## Table of lattice parameter c, density and minimum optical phonon frequency for crystals of space group I-42d that contain selenium

Listed here are lattice parameter c, density and minimum optical phonon frequency for 6 crystals of space group I-42d that contain selenium. They were obtained from calculations with the unnamed code at the r2SCAN+D4 level.

```
crystal    c (Å)  density (g/cm³)  min. optical phonon at Γ (cm⁻¹)
LiAlSe2  10.7373              3.5                             81.3
LiGaSe2  10.7968              4.2                             75.4
GaCuSe2  11.0510              5.6                             64.6
InCuSe2  11.6251              5.8                             56.5
LiInSe2  11.7020              4.5                             64.2
InAgSe2  11.8209              5.7                             21.5
```

A larger lattice parameter c mostly goes with a lower minimum optical phonon frequency in this set. The tendency does not hold for LiInSe2 compared with InCuSe2. With a larger lattice parameter c (11.7020 Å, against 11.6251 Å for InCuSe2), LiInSe2 has a higher minimum optical phonon frequency, 64.2 cm⁻¹ against 56.5 cm⁻¹.

For the 3 crystals in the table that contain indium, the minimum optical phonon frequency averages 47.4 cm⁻¹. The remaining crystals average 73.8 cm⁻¹. For the series LiAlSe2 81.3 cm⁻¹, LiGaSe2 75.4 cm⁻¹, LiInSe2 64.2 cm⁻¹, in which only one element changes down its group, each step lowers the minimum optical phonon frequency.